# Band gap and formation energy of crystals of space group I4/mmm that contain oxygen

Below are the band gap and formation energy of 8 crystals of space group I4/mmm that contain oxygen. None of these numbers are measured. They come from PBE calculations done in Quantum ESPRESSO. The mean atomic mass in the table is not a calculated result. It follows directly from the formula.

| crystal | band gap (eV) | mean atomic mass (u) | formation energy (eV/atom) |
|---|---|---|---|
| Na12I2BrClO4 | 1.96 | 35.45 | -1.361 |
| CsAgO | 1.46 | 85.59 | -0.785 |
| Sr2RhO4 | 0.00 | 48.88 | -1.954 |
| La2BiO2 | 0.00 | 103.76 | -2.675 |
| Ba3Zr2O7 | 3.17 | 58.87 | -3.175 |
| Sr3Zr2O7 | 3.22 | 46.44 | -3.176 |
| Ca3Zr2O7 | 3.10 | 34.56 | -3.100 |
| Ba2SrCaZr4O12 | 3.25 | 47.96 | -3.242 |

Along Ca3Zr2O7 3.10 eV, Sr3Zr2O7 3.22 eV, Ba3Zr2O7 3.17 eV, where one element goes down the group, the band gap is not monotonic. Crystals with a higher formation energy tend to have a smaller band gap, though this is a tendency rather than a strict rule.

Na12I2BrClO4 and La2BiO2 are a case where the trend breaks. Although Na12I2BrClO4 has the higher formation energy, at -1.361 eV/atom versus -2.675 eV/atom, its band gap is larger, at 1.96 eV versus 0.00 eV. The mean band gap is 3.19 eV for the 4 crystals that contain zirconium and 0.85 eV for all the others.